Each row of the table belongs to one of 10 point defects in crystals that contain oxygen and shows its density of states near the Fermi level, distance to the site's neighbours and change in volume per atom, as the unnamed code calculates them with PBEsol.

| crystal | crystal structure | defect | DOS within 0.4 eV of the Fermi level (states/eV per atom) | mean distance to neighbours (Å) | change in volume (%) |
|---|---|---|---|---|---|
| SrRuO3 | Cmcm | 16.7% N | 0.58 | 1.881 | 1.27 |
| TiO | P-62m | 16.7% Pb | 0.37 | 2.493 | 16.50 |
| RuO2 | rutile | 12.5% Zr | 0.64 | 2.071 | 3.10 |
| BaBiO3 | C2/m | Y-doped, cell of 30 atoms | 0.12 | 2.271 | −0.77 |
| Sr2CrO4 | I4/mmm | Al-doped, cell of 35 atoms | 0.32 | 1.917 | −0.28 |
| CaCu2O3 | Pmmn | 4.17% H | 0.28 | 1.616 | −0.83 |
| LaCu7O12 | Im-3 | Cd-doped, cell of 40 atoms | 0.46 | 2.153 | 3.11 |
| TaIrO4 | Pmn2_1 | 25% Sb | 0.28 | 2.232 | 2.90 |
| Bi2TeO2 | I4/mmm | 10% Sb | 0.07 | 2.159 | −0.55 |
| BaTa3O6 | R3m | 16.7% Hf | 0.34 | 2.186 | 0.97 |

The lowest density of states near the Fermi level belongs to Bi2TeO2 with 10% Sb (0.07 states/eV per atom), the highest density of states near the Fermi level to RuO2 with 12.5% Zr (0.64 states/eV per atom). Crystals with a higher density of states near the Fermi level mostly have a larger change in volume per atom as well. SrRuO3 with 16.7% N runs against this tendency: its density of states near the Fermi level is higher than that of TiO with 16.7% Pb (0.58 states/eV per atom against 0.37 states/eV per atom), yet its change in volume per atom is smaller (1.27 % against 16.50 %).